## How crystals that contain yttrium compare in minimum direct gap and effective electron mass

Using FLEUR and PBEsol, we calculated the minimum direct gap and effective electron mass for 10 crystals that contain yttrium, and the table shows the results. Unlike the other properties, the mean atomic mass needs no calculation beyond simple arithmetic, since it comes straight from the formula.

| crystal | structure | minimum direct gap (eV) | electron mass (mₑ) | mean atomic mass (u) |
|---|---|---|---|---|
| LuYF6 | P2/m | 7.059 | 0.5 | 47 |
| Cs2YAgCl6 | Fm-3m | 4.041 | 0.4 | 68 |
| LuYMgO4 | I4mm | 3.293 | 0.5 | 50 |
| YGaN2 | R-3m | 1.925 | 0.4 | 47 |
| Y3ReO8 | Cmcm | 1.849 | 1.7 | 48 |
| YInN2 | P-4m2 | 1.464 | 0.2 | 58 |
| Y2In3N5 | R-3m | 1.316 | 0.2 | 59 |
| Y2Sc2InN5 | R-3m | 1.155 | 0.3 | 45 |
| YInN2 | C2/m | 0.631 | 0.1 | 58 |
| YSc2InN4 | P4/mmm | 0.385 | 0.1 | 44 |

No crystal in the table exceeds the minimum direct gap of LuYF6, at 7.059 eV, and none falls below that of YSc2InN4, at 0.385 eV. Look down the table and a trend appears: crystals whose minimum direct gap is larger usually have an effective electron mass that is larger. Cs2YAgCl6 and Y3ReO8 go against this trend. Cs2YAgCl6 has the larger minimum direct gap (4.041 eV against 1.849 eV), yet its effective electron mass is smaller, at 0.4 mₑ against 1.7 mₑ. Averaged over the 6 crystals that contain nitrogen, the minimum direct gap is 1.146 eV. Averaged over all the others, it is 4.061 eV.

Keep in mind that some of these crystals exist only on paper, and calculations like these cannot show whether all of them can be made.